The band gap and electronic permittivity given below for 10 crystals of two elements come from calculations with AK13 in VASP. The geometries used here come from earlier relaxations with r2SCAN.

| crystal | structure | band gap (eV) | electronic relative permittivity |
|---|---|---|---|
| ZnTe | P6_3mc | 2.28 | 6.977 |
| Y2O3 | P-3m1 | 5.33 | 4.037 |
| SiC | zinc blende | 2.19 | 6.386 |
| Ga2S3 | Cc | 3.05 | 4.740 |
| ZrO2 | P4_2/nmc | 4.50 | 5.141 |
| Pb3O4 | Pbam | 1.71 | 5.394 |
| BaAs | P-6m2 | 1.16 | 6.691 |
| ZnS | P6_3mc | 3.75 | 4.784 |
| AlAs | zinc blende | 2.77 | 7.357 |
| HfO2 | P4_2/nmc | 5.39 | 4.575 |

The electronic permittivity is highest for AlAs (7.357) and lowest for Y2O3 (4.037). As a rule, though not in every case, the crystals with a larger band gap are those with a lower electronic permittivity. A counterexample is AlAs, whose band gap (2.77 eV) is larger than that of Pb3O4 (1.71 eV) but whose electronic permittivity (7.357) is higher than the value for Pb3O4 (5.394). ZrO2 likewise breaks the pattern when set beside Ga2S3. With 4.50 eV, its band gap is larger than the 3.05 eV of Ga2S3, but its electronic permittivity (5.141) is higher than that of Ga2S3 (4.740). The 4 crystals that contain oxygen have a mean electronic permittivity of 4.787, compared with 6.156 for the others.